## Table: volume per atom and formation energy of crystals of four elements

The table lists volume per atom and formation energy for 9 crystals of four elements, calculated with LDA in SIESTA. Whether every crystal here can actually be made is not settled by calculations of this kind. Some are known only on paper.

```
crystal      structure  volume per atom (Å³)  formation energy (eV/atom)
TaMo3Te7Se        P3m1                  23.8                     -0.3139
GaInAsP           P3m1                  23.7                     -0.2579
TiW3Te3Se5        P3m1                  21.6                     -0.4411
TaNb3Bi2As2       Pmm2                  19.6                     -0.1145
Sr2CdPdO4       P4/mmm                  16.9                     -1.8944
Ti2Pt2SiGe       P-4m2                  16.7                     -0.9313
Sr2ZrHfO6       P4/mbm                  13.2                     -3.9249
K2TaNbO6        P4/mmm                  12.4                     -3.0905
MgZn2CuO4         P3m1                  11.3                     -1.8406
```

The volume per atom is largest for TaMo3Te7Se and smallest for MgZn2CuO4, at 23.8 Å³ and 11.3 Å³. Crystals with a larger volume per atom mostly have a higher formation energy. Not every pair follows this. For TaMo3Te7Se the volume per atom is 23.8 Å³, for TaNb3Bi2As2 it is 19.6 Å³, yet the formation energy of TaMo3Te7Se, at -0.3139 eV/atom, is lower than the -0.1145 eV/atom of TaNb3Bi2As2. The 4 crystals that contain oxygen have a mean volume per atom of 13.4 Å³. The others average 21.1 Å³.